For 9 crystals of space group P3m1 that contain antimony we compute the density and volume per atom with PBEsol in CP2K. The table gives the values. Unlike the other columns, the mean atomic mass results from the formula alone.

| crystal | density (g/cm³) | mean atomic mass (u) | volume per atom (Å³) |
|---|---|---|---|
| Pb2SbI | 6.65 | 165.8 | 41.407 |
| AuSbTe2 | 6.86 | 143.5 | 34.715 |
| AlIn2Sb3 | 5.10 | 103.7 | 33.771 |
| InAlSb2 | 4.90 | 96.3 | 32.678 |
| AuSbS2 | 6.23 | 95.7 | 25.530 |
| SrAl2InSb | 4.45 | 75.6 | 28.247 |
| Al2InSb2P | 4.31 | 73.9 | 28.470 |
| AlInSbP | 4.43 | 73.6 | 27.625 |
| Al5BSb6 | 4.31 | 73.0 | 28.159 |

Pb2SbI gives the largest volume per atom, 41.407 Å³. At the other end, AuSbS2 gives 25.530 Å³. Crystals with a larger volume per atom mostly have a higher mean atomic mass as well. A case that does not fit is the comparison of Al2InSb2P (volume per atom 28.470 Å³, mean atomic mass 73.9 u) with AuSbS2 (volume per atom 25.530 Å³, mean atomic mass 95.7 u), where the larger volume per atom is accompanied by a lower mean atomic mass.